# Crystals that contain gallium, calculated effective electron masses

ABINIT calculations with PBEsol gave the effective electron masses of the 17 crystals that contain gallium set out in the table. The mean atomic mass given in the table is simply taken from the formula of each crystal.

```
crystal,structure,electron mass (mₑ),mean atomic mass (u)
Ga5InN6,P3m1,0.132,46
AlGaIn2O6,R3,0.224,42
Al2Ga3N5,R3m,0.213,33
Al3Ga2P5,R3m,0.339,38
NbGaO4,P2/c,1.050,38
GaInO3,R32,0.179,47
Ga3InO6,Cm,0.215,42
Sc2AlGaO6,Cm,0.577,28
ScGa2InO6,P3m1,0.236,40
ScGaO3,R3m,0.283,33
Li3AlGa2O6,C2/m,0.457,24
AlGa2N3,P3m1,0.204,35
AlGaO3,R3m,0.294,29
AlGa2In3N6,P3m1,0.085,50
AlGaIn2S6,P-6m2,0.087,52
AlGaH6,Imma,0.367,13
YAl2GaN4,P-42m,0.233,34
```

Where the mean atomic mass is higher, the effective electron mass is mostly smaller, though not in every case. It does not hold for NbGaO4 against AlGaO3: mean atomic mass 38 u against 29 u, but effective electron mass 1.050 mₑ against 0.294 mₑ, so the effective electron mass of NbGaO4 is larger.